**Calculated band gap, formation energy, volume per atom and density of crystals that contain zinc**

The 20 crystals that contain zinc in the table below are compared by their band gap, formation energy, volume per atom and density, which were computed with SIESTA at the PBE+D3(BJ) level.

| crystal | band gap (eV) | formation energy (eV/atom) | volume per atom (Å³) | density (g/cm³) |
|---|---|---|---|---|
| MgZnHg2Te4 (I-4) | 0.637 | −0.32 | 33.18 | 6.26 |
| Zn4SeS3 (P3m1) | 1.854 | −0.86 | 20.13 | 4.50 |
| Mg3Zn2O5 (Immm) | 2.753 | −2.44 | 9.59 | 4.91 |
| ZnBi2Se4 (R-3m) | 0.235 | −0.43 | 25.72 | 7.37 |
| Zn3AlGaN4 (Cc) | 0.938 | −0.38 | 14.20 | 4.53 |
| Mg3Zn2Se5 (Immm) | 0.688 | −0.98 | 19.54 | 5.09 |
| CaZnSi2O6 (C2/c) | 4.253 | −2.75 | 11.13 | 3.84 |
| Zn4CdSe5 (I-4m2) | 1.178 | −0.57 | 24.32 | 5.25 |
| ZnO (P4_2/mnm) | 1.020 | −1.42 | 12.71 | 5.32 |
| Zn10TeSe8S (Cm) | 1.106 | −0.57 | 22.79 | 5.27 |
| Mg3Zn2S5 (Immm) | 1.440 | −1.35 | 16.84 | 3.59 |
| ZnIn2Se4 (Aem2) | 0.897 | −0.56 | 27.00 | 5.37 |
| MgZnCd2Se4 (Imm2) | 1.155 | −0.72 | 27.00 | 4.85 |
| ZnIn2Te4 (I-42m) | 0.648 | −0.28 | 33.77 | 5.66 |
| ZnIn2Te3Se (Cm) | 0.579 | −0.35 | 32.18 | 5.58 |
| MgZnCd2Se4 (P1) | 1.163 | −0.72 | 26.98 | 4.85 |
| Mg2Zn2Cd2S5O (Cm) | 1.362 | −1.09 | 20.65 | 3.89 |
| ZnIn2Se4 (Ama2) | 0.746 | −0.56 | 27.06 | 5.36 |
| Zn6Te4SeS (C222) | 1.159 | −0.38 | 26.35 | 5.32 |
| ZnGa2Se4 (Aem2) | 1.247 | −0.61 | 24.19 | 5.11 |

In most cases, the crystals with a larger volume per atom are also the ones whose formation energy is higher, so the two properties tend to rise together. An example that breaks the trend is MgZnCd2Se4 (Imm2), whose volume per atom of 27.00 Å³ is larger than the 14.20 Å³ of Zn3AlGaN4, but whose formation energy of −0.72 eV/atom is lower than the −0.38 eV/atom of Zn3AlGaN4.